# Crystals of space group Pc: calculated shear modulus, lattice parameter b and lattice parameter c

Using PBE in VASP 6.6.1, we calculated the shear modulus, lattice parameter b and lattice parameter c of 6 crystals of space group Pc, which the table below summarizes.

```
crystal  shear modulus (GPa)  b (Å)  c (Å)
TaNbAsP                  107   4.82  6.264
HfVO4                     84   4.94  5.354
HfGeO4                    89   4.95  5.350
Ta2AsP                   111   4.81  6.264
TaNbN2                   242   4.12  5.552
ZrWN2O2                   91   5.10  5.287
```

A higher shear modulus is, in most cases, accompanied by a smaller lattice parameter b. Compared with HfVO4, ZrWN2O2 has a higher shear modulus (91 GPa against 84 GPa) but a larger lattice parameter b (5.10 Å against 4.94 Å), contrary to the trend. Of the crystals in the table, TaNbN2 has the highest shear modulus (242 GPa) and HfVO4 the lowest shear modulus (84 GPa).